We ran PBEsol calculations in GPAW 26.7.0 on 13 crystals of four elements and collected their density, formation energy and mean nearest-neighbour distance in the table below. Keep in mind that the mean atomic mass is fixed by the formula and is not an output of the calculations.

| crystal | structure | density (g/cm³) | formation energy (eV/atom) | mean nearest-neighbour distance (Å) | mean atomic mass (u) |
|---|---|---|---|---|---|
| Ti3Mo3Si2C4 | P3m1 | 6.347 | −0.54 | 2.1879 | 44.6 |
| Nb4P4Se3S | C2 | 6.335 | −0.85 | 2.4871 | 63.7 |
| Ta3NbSe16I2 | F222 | 6.317 | −0.58 | 2.5214 | 97.9 |
| InAuAsCl | R3m | 6.292 | −0.16 | 2.4565 | 105.5 |
| Ba3Zr2TiO9 | P4/mmm | 6.230 | −3.30 | 2.1996 | 52.4 |
| ScTaGe2O6 | Fm-3m | 6.123 | −2.03 | 2.1382 | 46.7 |
| In5BP2N4 | P3m1 | 5.971 | 0.01 | 2.0724 | 58.6 |
| CaNiAgP2 | I-4m2 | 5.572 | −0.58 | 2.4722 | 53.7 |
| Nb3Cu2TeS6 | Amm2 | 5.569 | −0.88 | 2.3677 | 60.5 |
| AlInCO | P3m1 | 5.156 | −0.58 | 1.9929 | 42.5 |
| BaZrB2O6 | R-3 | 4.428 | −2.99 | 1.5868 | 34.6 |
| K2CuBiF6 | P4/mmm | 4.259 | −2.15 | 2.3256 | 46.5 |
| Al2B3As2P3 | Cm | 3.515 | −0.16 | 2.0825 | 32.9 |

The mean nearest-neighbour distance ranges from 1.5868 Å for BaZrB2O6 up to 2.5214 Å for Ta3NbSe16I2. Where the mean atomic mass is higher, the mean nearest-neighbour distance is usually larger too. An exception to watch for is In5BP2N4. Its mean atomic mass of 58.6 u is above the 46.5 u of K2CuBiF6, and still its mean nearest-neighbour distance (2.0724 Å) is smaller than that of K2CuBiF6 (2.3256 Å).